For 9 crystals of three elements, the longitudinal speed of sound and volume per atom were calculated at the PET-MAD-S 1.6+D3(BJ) level using UPET. The results are collected in the following table.

```
crystal,structure,longitudinal speed of sound (km/s),volume per atom (Å³)
ScInS2,R-3m,4.71,22.4
PdPtTe4,P2_1/c,3.20,24.5
Cd2TeSe,P3m1,3.08,31.4
LiGaS2,I-42d,5.20,19.6
AgSbO3,Fd-3m,5.89,13.5
Ag4I3Cl,Pm-3m,2.95,26.7
SnSiO4,P-42_1m,8.48,9.8
Al4As3P,P-43m,6.12,22.0
SiGe5N8,R-3m,8.90,9.5
```

At one end of the volume per atom range stands Cd2TeSe with 31.4 Å³. At the other end stands SiGe5N8 with 9.5 Å³. A larger volume per atom mostly goes with a lower longitudinal speed of sound in this table. Compare Cd2TeSe and Ag4I3Cl: the volume per atom is 31.4 Å³ for Cd2TeSe and 26.7 Å³ for Ag4I3Cl, so Cd2TeSe has the larger volume per atom. Its longitudinal speed of sound, however, is higher: 3.08 km/s against 2.95 km/s.